### Crystals of space group I-4m2 that contain oxygen: maximum atomic spin moments

For 6 crystals of space group I-4m2 that contain oxygen, the table gives the maximum atomic spin moments. These are calculated values, obtained with r2SCAN in VASP. Before these calculations, the structures were relaxed with a different method, PBE+U. We include the mean atomic mass for reference. It comes from the chemical formula, not from the calculations.

| crystal | mean atomic mass (u) | max. spin moment of an atom (μB) |
|---|---|---|
| MgMnCr4O8 | 30 | 4.44 |
| MnZnCr4O8 | 33 | 4.44 |
| V4MnFeO8 | 32 | 4.43 |
| MgFeCo4O8 | 32 | 3.63 |
| Cr4FePbO8 | 43 | 3.62 |
| LaV2SbO8 | 41 | 0.00 |

The maximum atomic spin moment hardly differs between MgFeCo4O8 (3.63 μB) and Cr4FePbO8 (3.62 μB). Their mean atomic masses, however, are quite different, 32 u against 43 u. In most of the table, the mean atomic mass falls as the maximum atomic spin moment rises, so that a larger maximum atomic spin moment tends to come with a lower mean atomic mass. MnZnCr4O8 and V4MnFeO8 go against the tendency. Although the maximum atomic spin moment of MnZnCr4O8 is larger (4.44 μB versus 4.43 μB), its mean atomic mass is higher than that of V4MnFeO8 (33 u versus 32 u). Averaged over the 3 crystals that contain manganese, the maximum atomic spin moment is 4.44 μB, compared with 2.42 μB for the remaining crystals.